This table gathers 7 crystals of four elements and gives the minimum direct gap and volume per atom of each, as r2SCAN predicts them in VASP.

| crystal | structure | minimum direct gap (eV) | volume per atom (Å³) |
|---|---|---|---|
| La2TaNbO8 | P2 | 4.2 | 13.784 |
| KHf2BiO6 | Pmm2 | 3.9 | 13.992 |
| YInCd2O5 | P6_3/mmc | 1.4 | 15.260 |
| SrAlGeH | P3m1 | 1.6 | 19.420 |
| YInAsN | P3m1 | 1.3 | 22.788 |
| CaCu2GeTe4 | I-4 | 0.2 | 30.772 |
| BaCaPI | Pmm2 | 1.3 | 46.042 |

Where the minimum direct gap is larger, the volume per atom tends to be smaller. With a minimum direct gap of 1.6 eV, SrAlGeH outranks YInCd2O5 at 1.4 eV. Its volume per atom, however, comes out larger: 19.420 Å³ for SrAlGeH against 15.260 Å³ for YInCd2O5. The 3 crystals that contain oxygen have a mean volume per atom of 14.345 Å³, while the others average 29.756 Å³. The largest volume per atom belongs to BaCaPI (46.042 Å³) and the smallest to La2TaNbO8 (13.784 Å³).